## Table of computed maximum atomic spin moment and change in volume per atom for point defects in crystals that contain indium

This table gives calculated values of the maximum atomic spin moment and change in volume per atom for 7 point defects in crystals that contain indium. The calculations used r2SCAN and were carried out in VASP.

| crystal | crystal structure | defect | max. spin moment of an atom (μB) | change in volume (%) |
|---|---|---|---|---|
| InAs | zinc blende | 25% Nb | 1.311 | -1.61 |
| Al3GaIn2N6 | P3m1 | Si-doped, cell of 36 atoms | 0.213 | -0.18 |
| InSb | zinc blende | Hf-doped, cell of 32 atoms | 0.436 | 0.20 |
| InP | zinc blende | Se-doped, cell of 32 atoms | 0.232 | 0.59 |
| Al2GaInN4 | P-42m | Ti-doped, cell of 32 atoms | 0.801 | 0.85 |
| ScAl2InS6 | R3 | Ge-doped, cell of 40 atoms | 0.195 | 0.92 |
| InN | wurtzite | 25% Eu | 6.043 | 5.80 |

The change in volume per atom does not follow the maximum atomic spin moment in any recognizable way across the crystals listed. A comparison of averages gives a mean change in volume per atom of 2.16 % for the 3 crystals that contain nitrogen, against 0.02 % for all other entries. Among the crystals in the table, InN with 25% Eu has the largest change in volume per atom, at 5.80 %, and InAs with 25% Nb has the smallest change in volume per atom, at -1.61 %.